## Gap between filled and empty levels and maximum shift of a host atom for a set of point defects in crystals that contain thallium

This table records the gap between filled and empty levels and maximum shift of a host atom calculated for 6 point defects in crystals that contain thallium. Quantum ESPRESSO 7.5 was used with PBEsol throughout.

| crystal | crystal structure | defect | gap between filled and empty levels (eV) | max. shift of a host atom (Å) |
|---|---|---|---|---|
| NaTlO2 | R-3m | O vacancy, cell of 27 atoms | 0.547 | 0.131 |
| InTlSe2 | I4/mcm | Se vacancy, cell of 31 atoms | 0.482 | 0.279 |
| InTlS2 | R-3m | In-on-Tl antisite, cell of 28 atoms | 0.302 | 0.014 |
| Tl2SiF6 | Fm-3m | F vacancy, cell of 35 atoms | 0.287 | 0.104 |
| TlBr | rock salt | H interstitial, cell of 33 atoms | 0.188 | 0.426 |
| InTlN2 | P3m1 | In-on-Tl antisite (site 2 of 2), cell of 32 atoms | 0.000 | 0.085 |

The gap between filled and empty levels ranged from 0.000 eV for the In-on-Tl antisite in InTlN2 to 0.547 eV for the O vacancy in NaTlO2. The maximum shifts of a host atom did not follow the gaps between filled and empty levels in any clear way.